For 14 crystals that contain tantalum, elastic constant C33 and bulk modulus were computed at the MACE-MPA-0 level using MACE and are summarized in the table.

| crystal | C33 (GPa) | bulk modulus (GPa) |
|---|---|---|
| Ta3Nb4WC4 (P3m1) | 483.06 | 275.02 |
| Ta2FeRu (P4/mmm) | 279.17 | 228.63 |
| HfTa8AlC6 (P-6m2) | 419.06 | 268.85 |
| TaWSiC (R3m) | 239.91 | 166.87 |
| LuTaPb2O6 (R3) | 120.51 | 110.63 |
| TaNbAl2O8 (I-4m2) | 374.89 | 226.64 |
| ZrTaC2 (P4/mmm) | 650.67 | 328.58 |
| Ti2TaSiC2 (P3m1) | 322.15 | 212.22 |
| TaV3C4 (P-6m2) | 566.79 | 223.81 |
| HfTa2NbN4 (P3m1) | 486.18 | 329.10 |
| TaAlCoRh (P4mm) | 318.10 | 218.84 |
| Ta3Pt5W2 (P4/mmm) | 481.74 | 291.78 |
| Hf2Ta3Nb2C7 (I4mm) | 686.97 | 331.69 |
| Ta5Mo3 (P4/mmm) | 418.56 | 251.31 |

A higher bulk modulus is mostly accompanied by a higher elastic constant C33. For HfTa8AlC6 and TaV3C4 the trend does not hold: HfTa8AlC6 has the higher bulk modulus (268.85 GPa, 223.81 GPa for TaV3C4), and its elastic constant C33 of 419.06 GPa is lower than the 566.79 GPa of TaV3C4. The highest elastic constant C33 is found for Hf2Ta3Nb2C7, the lowest elastic constant C33 for LuTaPb2O6. Whether each of these crystals can be made is not addressed by calculations of this kind, and some exist only in computation.